Films with (11-20) faces: surface energy and work function

Below are calculated surface energy and work function for 6 films with (11-20) faces. The values come from r2SCAN calculations run in GPAW.

\begin{tabular}{lrrrr}
\hline
crystal & crystal structure & film & surface energy (J/m²) & work function (eV) \\
\hline
CuSiAsS(11-20) & R3m & 5.6 Å & 0.7 & 5.4 \\
CuIr(11-20) & R-3m & 8.0 Å & 2.5 & 4.6 \\
MoSi2(11-20) & P6\_222 & 3.8 Å & 2.2 & 4.5 \\
HfBe2(11-20) & P6/mmm & 11.3 Å & 2.7 & 4.3 \\
HfB2(11-20) & P6/mmm & 6.3 Å & 3.7 & 4.3 \\
Nb2PC(11-20) & P6\_3/mmc & 8.2 Å & 2.6 & 4.1 \\
\hline
\end{tabular}

CuSiAsS(11-20) has the largest work function in the table (5.4 eV), and Nb2PC(11-20) has the smallest work function (4.1 eV). Crystals with a higher surface energy tend to have a smaller work function. HfB2(11-20) and Nb2PC(11-20) do not follow this: HfB2(11-20) has the higher surface energy (3.7 J/m² against 2.6 J/m²), but its work function is larger (4.3 eV against 4.1 eV).